Ionisation energy, band gap and electron affinity in a set of films that contain oxygen

This table collects calculated ionisation energy, band gap and electron affinity for 9 films that contain oxygen, obtained with optB86b-vdW in VASP 6.6.1. All structures used here had first been relaxed with PBE.

```
crystal          crystal structure    film  ionisation energy (eV)  band gap (eV)  electron affinity (eV)
SrCuO2(001)                   Cmcm   4.0 Å                     4.4          0.374                    4.05
In2Ge2O7(110)                 C2/m  16.0 Å                     7.5          1.423                    6.13
NbAlO4(010)                   Cmmm   9.9 Å                     7.2          1.440                    5.81
HfGeO4(100)                   Cmmm   6.6 Å                     8.2          1.542                    6.70
TiSiO4(100)                 Pmn2_1   8.5 Å                     6.4          2.132                    4.31
SiO2(100)                 P4_12_12  12.7 Å                     7.4          2.179                    5.20
La2SO2(11-20)                P-3m1   8.1 Å                     4.4          2.369                    2.02
ZrGeO4(100)                  I-4m2   7.7 Å                     6.8          2.639                    4.21
LaTiTaO6(11-20)               P312  10.5 Å                     6.9          2.816                    4.09
```

As a tendency, the electron affinity increases with the ionisation energy, so crystals with a higher ionisation energy mostly show a larger electron affinity. An exception is LaTiTaO6(11-20), whose ionisation energy of 6.9 eV is higher than that of TiSiO4(100) (6.4 eV), while its electron affinity, 4.09 eV, is smaller than that of TiSiO4(100), 4.31 eV. Grouping the crystals shows that the 3 which contain germanium reach a mean ionisation energy of 7.5 eV, against 6.1 eV for the others.